**Crystals of space group Cm: density, band gap and formation energy**

The table below lists the density, band gap and formation energy of 12 crystals of space group Cm, all calculated at the r2SCAN level with VASP.

```
crystal       density (g/cm³)  band gap (eV)  formation energy (eV/atom)
PtW2Si3                 12.56            0.0                     −0.0750
ZrSi3Ge4                 5.17            0.0                      0.0005
Y2ScGaN4                 5.63            1.2                     −1.5072
SiSnPbC                  6.80            0.0                      0.5481
Si3Sn6Pb                 5.44            0.0                      0.1387
Zr2HfTi3N6               7.57            0.0                     −1.9448
Si18GeSn                 2.77            0.4                      0.0451
ZrHf4Ti3O4               9.86            0.0                     −1.9226
Al3In2Sb2P3              4.15            1.3                     −0.3911
Y2ScAl8InN12             4.14            3.3                     −1.5767
In5Ag4Sn3                8.26            0.0                      0.0251
Zr3Hf5S4                 9.10            0.0                     −1.2041
```

In most cases, the crystal with the larger band gap of a given pair is the one with the lower density. Compare Y2ScGaN4 with ZrSi3Ge4. With 1.2 eV against 0.0 eV, Y2ScGaN4 has a larger band gap, yet its density of 5.63 g/cm³ is higher than the 5.17 g/cm³ of ZrSi3Ge4. The density ranges from 2.77 g/cm³ for Si18GeSn to 12.56 g/cm³ for PtW2Si3.